# Computed change in volume per atom and substitution energy of hafnium-doped crystals that contain oxygen

For 10 hafnium-doped crystals that contain oxygen, change in volume per atom and substitution energy were calculated with PET-OMat-S+D3(BJ) in UPET 0.3.1. The table sums up what came out.

```
crystal,crystal structure,defect,change in volume (%),substitution energy (eV)
Bi2BrClO2,P4mm,"Hf-doped, cell of 24 atoms",-1.75,-3.7
LaY2Sc3O9,Cm,"Hf-doped, cell of 30 atoms",-1.67,0.8
ZrTiSn2O6,R3m,"Hf-doped, cell of 40 atoms",-0.37,-0.4
SrZrO3,Imma,"Hf-doped, cell of 30 atoms",-0.33,-0.5
ZrO2,P4_2/nmc,"Hf-doped, cell of 24 atoms",-0.32,-0.3
Zr2SiGeO8,I-4,"Hf-doped, cell of 48 atoms",-0.23,-0.3
ZrTi2Pb3O9,Pm,"Hf-doped, cell of 30 atoms",1.27,-1.3
BaTiO3,R3m,"Hf-doped, cell of 35 atoms",1.35,-1.4
SrTiO3,cubic perovskite,"Hf-doped, cell of 35 atoms",2.29,-1.0
Ta2O5,Pbam,"Hf-doped, cell of 28 atoms",10.30,0.3
```

For change in volume per atom, the range runs from −1.75 % for Hf-doped Bi2BrClO2 up to 10.30 % for Hf-doped Ta2O5. There is no obvious pattern connecting change in volume per atom with substitution energy in the table. We treat the defects as neutral and take the pure elements as the source and sink for exchanged atoms.